# Table of density, Young's modulus and band gap for crystals that contain fluorine

The table holds density, Young's modulus and band gap for 8 crystals that contain fluorine. The values come from PBEsol+D3(BJ) calculations run in SIESTA 5.4.2. Band gaps from PBEsol+D3(BJ) are usually smaller than measured ones.

```
crystal                    density (g/cm³)  Young's modulus (GPa)  band gap (eV)
NaAgAu2F8 (I422)                      6.83                  46.12           0.89
HgF2 (fluorite)                       9.76                  53.27           1.15
LaAgF4 (R-3m)                         5.72                  62.69           2.37
NaCdF3 (cubic perovskite)             3.91                  48.00           2.58
MgF2 (fluorite)                       3.47                  81.62           6.29
RbLaF4 (R-3m)                         4.56                  65.42           6.51
SrF2 (fluorite)                       4.49                 100.27           7.09
CaF2 (fluorite)                       3.33                 116.27           7.42
```

Of all entries, CaF2 has the highest Young's modulus, at 116.27 GPa, and NaAgAu2F8 the lowest, at 46.12 GPa. The tendency is clear but not strict: a larger band gap usually means a higher Young's modulus.

Compare NaCdF3 with HgF2: band gap 2.58 eV against 1.15 eV, Young's modulus 48.00 GPa against 53.27 GPa. The band gap of NaCdF3 is larger, yet its Young's modulus is lower. The series MgF2 81.62 GPa, CaF2 116.27 GPa, SrF2 100.27 GPa changes one element down a group, but the Young's modulus does not move consistently.